For this part of the report we calculated the mean nearest-neighbour distance and formation energy of 15 crystals that contain lead using SevenNet-l3i5 in SevenNet, and the results are collected in the table.

<table>
<tr><th>crystal</th><th>structure</th><th>mean nearest-neighbour distance (Å)</th><th>formation energy (eV/atom)</th></tr>
<tr><td>Ge2Pb2Te2SeS</td><td>Pmm2</td><td>2.8415</td><td>-0.271</td></tr>
<tr><td>BePbSeS</td><td>Pmm2</td><td>2.3669</td><td>-0.553</td></tr>
<tr><td>HfNb2Pb3O9</td><td>P4/mmm</td><td>2.2288</td><td>-2.126</td></tr>
<tr><td>TiSnPb2O6</td><td>I4/m</td><td>2.1388</td><td>-1.831</td></tr>
<tr><td>K2CdPbCl6</td><td>P4/mmm</td><td>2.8669</td><td>-1.450</td></tr>
<tr><td>Si2Ge3Pb</td><td>I-4m2</td><td>2.4876</td><td>0.123</td></tr>
<tr><td>VPb3</td><td>Pm-3n</td><td>3.0914</td><td>0.458</td></tr>
<tr><td>AgPbOF</td><td>P4/nmm</td><td>2.5167</td><td>-0.998</td></tr>
<tr><td>HfPbSO2</td><td>P4/mmm</td><td>2.3381</td><td>-2.007</td></tr>
<tr><td>ErZnPb</td><td>half-Heusler</td><td>2.8770</td><td>-0.340</td></tr>
<tr><td>CaZrSnPbO6</td><td>F-43m</td><td>2.2321</td><td>-2.239</td></tr>
<tr><td>ZrTiPb2O6</td><td>Fm-3m</td><td>2.1724</td><td>-2.337</td></tr>
<tr><td>ZnGa2PbO6</td><td>P-6m2</td><td>2.0587</td><td>-1.075</td></tr>
<tr><td>Hf2TiPb3O9</td><td>P4/mmm</td><td>2.1881</td><td>-2.452</td></tr>
<tr><td>BaSrSnPbO6</td><td>I-4</td><td>2.2277</td><td>-1.932</td></tr>
</table>

Looking at the formation energy, the two ends are VPb3 (0.458 eV/atom) and Hf2TiPb3O9 (-2.452 eV/atom). When we compare the formation energy with the mean nearest-neighbour distance, we see that a higher formation energy usually comes with a larger mean nearest-neighbour distance. ZnGa2PbO6 and CaZrSnPbO6 depart from this pattern. The formation energy is higher for ZnGa2PbO6 (-1.075 eV/atom) than for CaZrSnPbO6 (-2.239 eV/atom), yet the mean nearest-neighbour distance of ZnGa2PbO6, at 2.0587 Å, is smaller than the 2.2321 Å found for CaZrSnPbO6. On average, the formation energy is -1.889 eV/atom for the 9 crystals that contain oxygen and -0.339 eV/atom for the rest.